Density and volume per atom of crystals that contain phosphorus

Here we compare density and volume per atom for 17 crystals that contain phosphorus. The values come from calculations with PBEsol+D3(BJ), run in Quantum ESPRESSO. Unlike the other values, the mean atomic mass is not computed. It is read off the formula.

```
crystal            mean atomic mass (u)  density (g/cm³)  volume per atom (Å³)
Al2BP2N (P3m1)                    23.45              2.8                  13.7
AlPN2 (P-6m2)                     21.49              3.0                  11.8
BP (zinc blende)                  20.89              3.1                  11.3
BP (wurtzite)                     20.89              3.1                  11.3
Al2AsP (P3m1)                     39.96              3.1                  21.1
GaAlP2 (P-4m2)                    39.66              3.3                  19.8
GaAlP2 (P3m1)                     39.66              3.3                  19.8
Al2GaP2N (P3m1)                   33.27              3.4                  16.5
CuSi2P3 (Imm2)                    35.44              3.4                  17.2
Al4As3P (Pmm2)                    45.46              3.5                  21.7
P3N5 (Imm2)                       20.37              3.7                   9.1
Al2InP2N (P3m1)                   40.79              3.8                  18.0
GaP (zinc blende)                 50.35              4.3                  19.6
AlInAsP (Pmm2)                    61.92              4.4                  23.3
B3As2P (Imm2)                     35.54              4.7                  12.6
InP (zinc blende)                 72.90              4.9                  24.5
AuSi2P3 (Imm2)                    57.68              5.2                  18.4
```

In most cases, the volume per atom is larger when the mean atomic mass is higher. This is a tendency, not a law. Take AuSi2P3 and Al2AsP. AuSi2P3 has the higher mean atomic mass, 57.68 u against 39.96 u. But its volume per atom is smaller, 18.4 Å³ against 21.1 Å³. Of the crystals listed, 4 contain boron. On average their volume per atom is 12.2 Å³, against 18.5 Å³ for the rest.

A caution: some of these crystals exist only on paper. Calculations of this kind do not show which ones can be made.